Calculated values of the density, band gap and formation energy are given below for 15 crystals of space group Cmcm. They were obtained with rVV10, using the unnamed plane-wave code.

```
crystal,density (g/cm³),band gap (eV),formation energy (eV/atom)
CoPbH3,7.62,0.00,0.241
Pb3SO6,6.80,2.44,-1.407
WSe3,6.77,0.00,0.067
Pb3SeO6,6.77,1.68,-1.086
Pb3TeO6,6.74,0.81,-1.099
TaSe5,6.20,0.00,-0.324
CdS,5.30,0.00,-0.523
AuC2N3,5.13,2.13,0.340
SnS,4.93,0.51,-0.605
ZnS,4.21,0.28,-0.535
GeS,4.05,0.73,-0.388
MoS3,3.54,0.00,-0.325
AgC2N3,3.40,2.61,0.320
TiS5,2.76,0.00,-0.716
LiC2N3,1.80,3.81,-0.192
```

When the entries are compared, no systematic connection is found between the density and the band gap. When the 3 crystals that contain carbon are taken separately, their band gaps average 2.85 eV. The other crystals average 0.54 eV.